Computed distance to the site's neighbours, density of states near the Fermi level and change in volume per atom for manganese-doped crystals

For 15 manganese-doped crystals, the table gives the distance to the site's neighbours, density of states near the Fermi level and change in volume per atom. The calculations used r2SCAN as implemented in the unnamed code.

| crystal | crystal structure | defect | mean distance to neighbours (Å) | DOS within 0.4 eV of the Fermi level (states/eV per atom) | change in volume (%) |
|---|---|---|---|---|---|
| Al5Mo | P6_322 | Mn-doped, cell of 36 atoms | 2.74 | 0.208 | −1.1 |
| NbC | rock salt | Mn-doped, cell of 32 atoms | 2.20 | 0.388 | −0.7 |
| BaRu2O6 | P-31m | Mn-doped, cell of 27 atoms | 1.89 | 0.326 | −0.5 |
| Ti5Ge3O | P6_3/mcm | Mn-doped, cell of 36 atoms | 2.55 | 0.565 | −1.3 |
| CaYMg4 | F-43m | Mn-doped, cell of 24 atoms | 2.99 | 0.721 | −1.2 |
| Co | fcc | Mn-doped, cell of 27 atoms | 2.53 | 0.718 | 1.0 |
| NiMoP2 | P6_3/mmc | Mn-doped, cell of 32 atoms | 2.49 | 0.320 | −0.3 |
| Ru | hcp | Mn-doped, cell of 36 atoms | 2.64 | 0.768 | −0.6 |
| ScB2 | P6/mmm | Mn-doped, cell of 24 atoms | 2.49 | 0.275 | −2.5 |
| HfN | rock salt | Mn-doped, cell of 32 atoms | 2.27 | 0.289 | −0.4 |
| IrO2 | P4_2/mnm | Mn-doped, cell of 24 atoms | 1.92 | 0.422 | −1.5 |
| PdSe2 | Pa-3 | Mn-doped, cell of 24 atoms | 2.41 | 0.568 | −2.9 |
| MoSi2 | I4/mmm | Mn-doped, cell of 27 atoms | 2.56 | 0.136 | −1.3 |
| CuRh2Si | Heusler | Mn-doped, cell of 32 atoms | 2.54 | 0.372 | 0.7 |
| Ni | fcc | Mn-doped, cell of 27 atoms | 2.47 | 1.106 | 0.9 |

The highest density of states near the Fermi level in the table is that of Mn-doped Ni, 1.106 states/eV per atom. The lowest is that of Mn-doped MoSi2, 0.136 states/eV per atom. In this set, the density of states near the Fermi level does not follow the change in volume per atom in any clear way. The mean density of states near the Fermi level is 0.221 states/eV per atom over the 3 crystals that contain molybdenum and 0.543 states/eV per atom over the remaining ones.